### Calculated band gap, ionisation energy and electron affinity of sheets that contain oxygen

The table lists the band gap, ionisation energy and electron affinity of 7 sheets that contain oxygen, calculated with r2SCAN+rVV10 in VASP. Before these calculations, all structures had been relaxed with PBE+D3(BJ).

| crystal | form | band gap (eV) | ionisation energy (eV) | electron affinity (eV) |
|---|---|---|---|---|
| Tl2O | 4 layers | 1.1 | 4.9 | 3.818 |
| NbIBrO | 2 layers | 1.1 | 5.6 | 4.495 |
| CuH2SO5 | 2 layers | 1.4 | 7.6 | 6.242 |
| MnC2O6 | 2 layers | 2.0 | 8.9 | 6.866 |
| AlHO2 | 3 layers | 5.2 | 6.1 | 0.857 |
| Li4I2O | single layer | 5.2 | 6.3 | 1.118 |
| Sb2Te2O | 2 layers | 0.5 | 4.7 | 4.164 |

A higher ionisation energy is, as a rule, accompanied by a larger band gap. CuH2SO5 departs from this pattern relative to AlHO2. Its ionisation energy is higher, 7.6 eV against 6.1 eV, while its band gap is smaller, 1.4 eV against 5.2 eV. Of all entries, MnC2O6 has the highest ionisation energy (8.9 eV) and Sb2Te2O the lowest (4.7 eV).